## Computed defect formation energy and maximum shift of a host atom for nitrogen interstitials in crystals that contain nitrogen

Calculated values of defect formation energy and maximum shift of a host atom for 11 nitrogen interstitials in crystals that contain nitrogen are collected in the table. All calculations used PBEsol and were run in VASP.

```
crystal   crystal structure                            defect  defect formation energy (eV)  max. shift of a host atom (Å)
Sc4InN5                R-3m  N interstitial, cell of 31 atoms                           3.1                          0.591
ScInN2                 P3m1  N interstitial, cell of 37 atoms                           2.2                          0.469
Ge2SiN4               I-42d  N interstitial, cell of 29 atoms                           4.1                          0.545
Si3Ge3N8                 R3  N interstitial, cell of 29 atoms                           3.3                          0.692
TaN                 WC type  N interstitial, cell of 37 atoms                           4.4                          0.629
In4CN3                Pm-3m  N interstitial, cell of 33 atoms                           0.3                          0.559
TaNbN                  P31m  N interstitial, cell of 28 atoms                          -1.6                          0.122
AlGaPN                 Pmm2  N interstitial, cell of 33 atoms                           0.6                          0.773
TiNbCN                  R3m  N interstitial, cell of 29 atoms                           3.1                          0.212
Ti2NO                  R-3m  N interstitial, cell of 29 atoms                           2.1                          0.484
Al3InPN3                 Cm  N interstitial, cell of 25 atoms                           1.0                          0.831
```

No consistent trend links the defect formation energy to the maximum shift of a host atom here. The lowest defect formation energy, -1.6 eV, belongs to the N interstitial in TaNbN, and the highest, 4.4 eV, to the N interstitial in TaN. Each defect is neutral, and its energy counts atoms as exchanged with the pure elements.